The table lists minimum optical phonon frequency, elastic constant C44, density and elastic constant C12 for 12 crystals that contain gallium, all calculated at the MACE-MPA-0 level with MACE.

| crystal | structure | min. optical phonon at Γ (cm⁻¹) | C44 (GPa) | density (g/cm³) | C12 (GPa) |
|---|---|---|---|---|---|
| MgAl3GaCuO8 | R3m | 149.2 | 65.1 | 4.35 | 113.9 |
| Al2Ga4PN5 | P3m1 | 63.8 | 58.5 | 4.73 | 77.9 |
| Al2Ga6SbAs7 | P3m1 | 26.4 | 25.6 | 4.77 | 49.9 |
| Al2Ga3InN6 | P3m1 | 63.3 | 74.2 | 5.33 | 98.3 |
| Sc2Ga2As3N | I4/mmm | -145.7 | 33.0 | 5.36 | 58.0 |
| Ga2CO | R3m | 102.2 | 51.7 | 5.50 | 90.2 |
| AlGa8Ni6 | R-3 | 79.7 | 60.7 | 7.34 | 80.0 |
| Mn3GaFe3Si | R3m | 124.4 | 63.5 | 7.62 | 109.7 |
| TbZn2Ga | Heusler | 127.6 | 2.6 | 8.14 | 48.5 |
| La2ZnGaNi8 | P-6m2 | 54.1 | 51.2 | 8.14 | 89.7 |
| TaGaC2 | R3m | 81.0 | 46.9 | 8.49 | 107.0 |
| GaRu3 | P6_3/mmc | 52.2 | 66.9 | 10.98 | 198.9 |

Sorting by elastic constant C44 puts the crystals roughly, but not strictly, in order of rising elastic constant C12. Compare AlGa8Ni6 with TaGaC2. The elastic constant C44 of AlGa8Ni6 is 60.7 GPa, that of TaGaC2 46.9 GPa, and yet the elastic constant C12 of AlGa8Ni6 (80.0 GPa) is lower than that of TaGaC2 (107.0 GPa). A further exception: Al2Ga4PN5 has the higher elastic constant C44 (58.5 GPa against 51.2 GPa for La2ZnGaNi8), but its elastic constant C12 (77.9 GPa) is lower than the 89.7 GPa of La2ZnGaNi8. At 198.9 GPa, the elastic constant C12 of GaRu3 is the highest in the set, while TbZn2Ga sits at the bottom with 48.5 GPa. Phonon table: frequencies listed as negative are imaginary. An imaginary frequency shows that this form of the structure is not stable.